Below are 11 films with (100) faces that contain germanium with their mean nearest-neighbour distance, work function and surface energy, all calculated with PBEsol using VASP 6.6.1.

```
crystal         crystal structure    film  mean nearest-neighbour distance (Å)  work function (eV)  surface energy (J/m²)
BaIn2SiGe(100)               I4mm   4.6 Å                               2.8176                3.64                    0.6
ZrGeTe(100)                P4/nmm  11.6 Å                               2.8008                4.20                    1.3
Ca2Pd2Ge(100)                Fdd2   4.9 Å                               2.6199                3.42                    1.2
TiWSi2Ge2(100)                 C2   4.2 Å                               2.5693                4.70                    1.6
TiNiGe2(100)               Pmn2_1   7.7 Å                               2.4508                4.36                    1.3
PdIrGe(100)                P4/nmm   9.6 Å                               2.4424                5.01                    1.6
Pd4SiGe(100)                 C2/m   6.6 Å                               2.4071                4.45                    1.1
LaNi2Ge2(100)              I4/mmm   4.2 Å                               2.4055                3.97                    1.4
PtIrSiGe(100)              Pmn2_1   5.4 Å                               2.3845                4.82                    1.9
Co2SiGe(100)                 P2_1  13.4 Å                               2.3148                4.58                    1.8
Ni4SiGe(100)               Pmn2_1   5.6 Å                               2.3135                4.94                    2.0
```

Crystals with a higher surface energy mostly have a larger work function. An exception: LaNi2Ge2(100) has a higher surface energy than Pd4SiGe(100) (1.4 J/m² against 1.1 J/m²), and still its work function of 3.97 eV is smaller than that of Pd4SiGe(100), 4.45 eV. Of these, PdIrGe(100) has the largest work function (5.01 eV) and Ca2Pd2Ge(100) the smallest work function (3.42 eV).